The following entries cover 13 point defects in crystals that contain zinc. Their defect formation energy and maximum gap near the Fermi level are calculated values, obtained with LDA in GPAW 26.7.0.

```
crystal      crystal structure                                                                                         defect  defect formation energy (eV)  max. gap near the Fermi level (eV)
Na2Zn3Te4                P-43m                                                     Na vacancy (site 1 of 2), cell of 35 atoms                           1.1                                0.76
MgZn3O4                   P3m1                                                               O interstitial, cell of 33 atoms                           1.4                                1.04
ZnCdSe2                  P-4m2                                                               H interstitial, cell of 33 atoms                           2.0                                0.69
Zn2CdHg2Te5                 Cm                                           Te vacancy (next to 2 Hg and 2 Zn), cell of 29 atoms                           2.1                                0.82
Zn2Cd2SeS3                Pmm2                                            Cd vacancy (next to 2 S and 2 Se), cell of 31 atoms                           3.2                                1.20
Zn4SeS3                   P3m1                                                     Zn vacancy (site 1 of 4), cell of 31 atoms                           3.8                                1.86
Mg2Zn3CdS6                P3m1                                                      S vacancy (site 2 of 6), cell of 35 atoms                           4.3                                1.63
Mg3Zn5O8                  Amm2                                                      O vacancy (site 5 of 5), cell of 31 atoms                           4.8                                1.93
ZnS                     P6_3mc                                                              Zn interstitial, cell of 37 atoms                           4.9                                1.23
Mg3Zn2O5                  C2/m                                            O vacancy (next to 3 Mg and 3 Zn), cell of 29 atoms                           5.6                                2.60
Mg2ZnO3                  P-3m1  O vacancy (next to 3 Mg and 3 Zn), +1.2% biaxial strain in the (0001) plane, cell of 23 atoms                           5.9                                1.93
ScZnAlO4                  Imma                                                            Zn-on-Sc antisite, cell of 28 atoms                           6.9                                3.03
MgZnO2                    C2/m                                                     Mg vacancy (site 2 of 2), cell of 31 atoms                           8.6                                1.94
```

A larger maximum gap near the Fermi level generally goes with a higher defect formation energy in this table, with some exceptions. Compared with the Zn interstitial in ZnS, the Zn vacancy in Zn4SeS3 has the larger maximum gap near the Fermi level (1.86 eV against 1.23 eV) and yet the lower defect formation energy (3.8 eV against 4.9 eV). Close agreement in maximum gap near the Fermi level between the O vacancy in Mg3Zn5O8 and the Mg vacancy in MgZnO2 (1.93 eV against 1.94 eV) is not matched in defect formation energy, where the values are 4.8 eV and 8.6 eV.

The energies given are for neutral defects, with atoms added or removed by exchange with the pure elements.